Table of phonon-limited resistivity at 300 K, formation energy and electron mean free path at 300 K for crystals that contain platinum

The table lists the phonon-limited resistivity at 300 K, formation energy and electron mean free path at 300 K of 8 crystals that contain platinum. All values were calculated with r2SCAN in the unnamed plane-wave code.

| crystal | structure | resistivity from phonons at 300 K (μΩ cm) | formation energy (eV/atom) | electron mean free path at 300 K (nm) |
|---|---|---|---|---|
| PtRu2 | P-62m | 26.89 | 0.066 | 2.7 |
| Ag3Pt | Cu3Au type | 2.63 | -0.019 | 42.7 |
| AgPt | WC type | 4.43 | -0.066 | 23.4 |
| Pt3Ru3W2 | P-6m2 | 25.66 | -0.175 | 6.1 |
| PtRhMo2 | Pmm2 | 11.52 | -0.291 | 8.6 |
| InPt3 | Cu3Au type | 21.43 | -0.434 | 5.7 |
| PtSnSb | Pmn2_1 | 18.53 | -0.487 | 11.1 |
| TaAlCoPt | P4mm | 14.73 | -0.607 | 12.2 |

Looking at the formation energy and the electron mean free path at 300 K together, we find no clear relation between them. The highest formation energy belongs to PtRu2, with 0.066 eV/atom. The lowest formation energy belongs to TaAlCoPt, with -0.607 eV/atom.